Using VASP 6.6.1 at the HSE06 level, we have calculated the band gaps of 12 crystals that contain zinc, and the table below sets them side by side. The starting point for these calculations was a set of structures already relaxed with r2SCAN. The column for the mean atomic mass requires no calculation, as it is given by the formula of each crystal.

\begin{tabular}{lrr}
\hline
crystal & mean atomic mass (u) & band gap (eV) \\
\hline
MgZn3SiSnO8 (R3m) & 35.37 & 3.48 \\
TiZnCl6 (R-3) & 40.74 & 2.91 \\
Zn2CdO3 (P3m1) & 48.53 & 1.44 \\
Zn2BeSe2S (Imm2) & 54.96 & 3.20 \\
MgZn3Se2S2 (C2) & 55.31 & 3.09 \\
Zn2HgS3 (R3m) & 71.25 & 1.75 \\
ZnCd2SeS2 (Imm2) & 72.22 & 2.16 \\
Zn2Sn2SbP3 (C2) & 72.86 & 1.06 \\
Zn2GaAgSe4 (I-42m) & 78.03 & 1.84 \\
MgZnCd3Te5 (R3m) & 106.49 & 1.72 \\
ZnPbSe2 (P4/mmm) & 107.63 & 0.00 \\
ZnCu2PbTe4 (Aem2) & 113.76 & 0.00 \\
\hline
\end{tabular}

On the whole, crystals with a larger band gap tend to have a lower mean atomic mass, although the trend is not without exceptions. The tendency does not hold for ZnCd2SeS2 and Zn2CdO3. With a larger band gap (2.16 eV against 1.44 eV), ZnCd2SeS2 still has a higher mean atomic mass (72.22 u against 48.53 u). For the 3 crystals that contain magnesium, the mean band gap is 2.76 eV, and for all the others it is 1.60 eV.